Each row holds one of 13 crystals of four elements, together with its volume per atom, effective electron mass and effective hole mass. The values come from PBE calculations run in VASP.

```
crystal      structure  volume per atom (Å³)  electron mass (mₑ)  hole mass (mₑ)
Cd3HgSeS3         P3m1                 27.23                 0.1             0.1
NaBiSeS         I4_1md                 25.56                 0.1             0.2
ScGaInN3          Imm2                 11.53                 0.1             0.5
Cs2Cd2I3Cl3      P-4m2                 37.48                 0.1             0.6
Y2Sc4InN7          R3m                 12.65                 0.3             0.6
Al3Ga2BN6         P3m1                 10.26                 0.3             0.7
CaNb2Sn3O9       P-3m1                 15.30                 0.4             0.7
Cs2InCuBr6      I4/mmm                 35.05                 1.0             1.0
Al4BiAs3O12        R3m                 11.64                 0.6             1.5
HfTiCd2O6           R3                 12.93                 0.4             1.5
Ge4SN4O             Cm                 15.04                 0.3             2.1
ScAg3Cl4F2      I4/mmm                 28.97                 0.6             2.2
Sc2AlBiO6          R-3                 12.67                 1.7             2.5
```

Sorting the entries by volume per atom does not put them in any recognisable order of effective hole mass. The largest volume per atom in the table belongs to Cs2Cd2I3Cl3, at 37.48 Å³, and the smallest to Al3Ga2BN6, at 10.26 Å³. For the crystals that contain aluminium, 3 in number, the mean volume per atom is 11.52 Å³. The rest come to 22.17 Å³. CaNb2Sn3O9 and Ge4SN4O have nearly the same volume per atom (15.30 Å³ and 15.04 Å³) but clearly different effective hole mass: 0.7 mₑ against 2.1 mₑ.